Density of states near the Fermi level and work function computed for a set of films that contain tungsten

This table records the density of states near the Fermi level and work function obtained for 9 films that contain tungsten. All values were calculated with LDA in SIESTA. Before these calculations, the structures had been relaxed with PBEsol.

| crystal | crystal structure | film | DOS within 0.2 eV of the Fermi level (states/eV per atom) | work function (eV) |
|---|---|---|---|---|
| WSiC2(11-20) | P3m1 | 7.7 Å | 0.4 | 4.78 |
| NbWO4(010) | Cmmm | 10.5 Å | 0.5 | 4.90 |
| WP2(110) | C2/m | 5.8 Å | 0.5 | 4.99 |
| NbWGe4(110) | C2/m | 9.3 Å | 0.5 | 4.89 |
| W2B(101) | I4/mcm | 9.0 Å | 0.6 | 4.38 |
| ZrWC2(11-20) | P-6m2 | 7.7 Å | 0.7 | 3.59 |
| WMo2(001) | Fmmm | 13.3 Å | 0.8 | 4.50 |
| NbWC(11-20) | P3m1 | 4.6 Å | 0.9 | 3.59 |
| W2Mo(010) | Fmmm | 4.5 Å | 0.9 | 4.56 |

Work function and density of states near the Fermi level tended to move in opposite directions: where the work function was larger, the density of states near the Fermi level was mostly lower. One exception was W2Mo(010): its work function was larger than that of ZrWC2(11-20) (4.56 eV against 3.59 eV), yet its density of states near the Fermi level was higher (0.9 states/eV per atom against 0.7 states/eV per atom). NbWO4(010) also departed from the tendency when compared with WSiC2(11-20). Its work function was larger (4.90 eV against 4.78 eV), but its density of states near the Fermi level was higher (0.5 states/eV per atom against 0.4 states/eV per atom).